Minimum direct gap, mean nearest-neighbour distance, energy above the bulk and ionisation energy for single layers

This page collects calculated minimum direct gap, mean nearest-neighbour distance, energy above the bulk and ionisation energy for 8 single layers. The calculations used HSE06+D3 as implemented in VASP 6.6.1.

```
crystal   minimum direct gap (eV)  mean nearest-neighbour distance (Å)  energy above the bulk (J/m²)  ionisation energy (eV)
NbBr2O                       2.16                                 2.21                         0.175                   6.394
SiS                          1.08                                 2.14                         0.176                   5.513
CaCl2O4                      4.96                                 1.68                         0.189                   5.763
SnS2                         2.82                                 2.56                         0.209                   7.401
ZrHf4S10                     2.07                                 2.54                         0.241                   7.014
ZrS3                         2.04                                 2.32                         0.257                   6.593
PdPt3S8                      2.22                                 2.37                         0.298                   6.952
WMoS4                        2.32                                 2.39                         0.350                   6.219
```

CaCl2O4 has the largest minimum direct gap, at 4.96 eV. SiS has the smallest, at 1.08 eV. Knowing the energy above the bulk of a crystal in this table says little about its minimum direct gap.